Computed band gaps for crystals that contain silicon

I calculated the band gaps of 8 crystals that contain silicon with GLLB-SC, using GPAW, and collect the results in the table below. I took the crystal structures from earlier relaxations performed with r2SCAN+D3(BJ). Unlike the other columns, the mean atomic mass is not a result of the calculations but is fixed by the formula.

| crystal | band gap (eV) | mean atomic mass (u) |
|---|---|---|
| SiSn3Se4S4 (P-3m1) | 1.1 | 69.0 |
| SiSe2 (Ibam) | 3.3 | 62.0 |
| SiSeS (Ima2) | 4.0 | 46.4 |
| SiGe3S8 (I-42m) | 2.3 | 41.9 |
| SiGeS4 (I4_1/a) | 2.2 | 38.2 |
| SiPCl (Cc) | 1.6 | 31.5 |
| SiS2 (Ibam) | 4.8 | 30.7 |
| SiP2 (Pbam) | 1.9 | 30.0 |

The band gaps and mean atomic masses in the table do not vary together in any evident manner. I find the largest band gap for SiS2 (4.8 eV) and the smallest band gap for SiSn3Se4S4 (1.1 eV).